## Table of density and volume per atom for crystals of three elements

I ran RPBE calculations in VASP for 10 crystals of three elements, and the table gives their density and volume per atom. The mean atomic mass is fixed by the formula of each crystal, so it is not an output of the calculations.

```
crystal,structure,mean atomic mass (u),density (g/cm³),volume per atom (Å³)
ZrReH,P4/nmm,93,11.43,13.5
PbTiO3,cubic perovskite,61,7.86,12.8
LaIrSi3,I4mm,83,7.44,18.6
MnFe2N2,P-3m1,39,6.87,9.4
SrAuSi3,I4mm,74,6.07,20.2
LaRuSi3,I4mm,65,5.82,18.5
Sr3SnO,Pm-3m,80,4.57,28.9
Cu3SbS4,I-42m,55,4.40,20.8
SrAlSi,P-6m2,48,3.07,25.8
Ca3AsP,Pm-3m,45,2.39,31.4
```

Crystals with a larger volume per atom mostly have a lower density. The tendency does not hold for ZrReH and MnFe2N2. With 13.5 Å³ against 9.4 Å³, ZrReH has the larger volume per atom, but its density, 11.43 g/cm³, is higher than that of MnFe2N2, 6.87 g/cm³.

Although ZrReH has the larger volume per atom, it is denser than MnFe2N2. The reason is the mean atomic mass: 93 u for ZrReH against 39 u for MnFe2N2. Density is that mass divided by the volume per atom. At the top of the volume per atom range is Ca3AsP with 31.4 Å³, and at the bottom is MnFe2N2 with 9.4 Å³.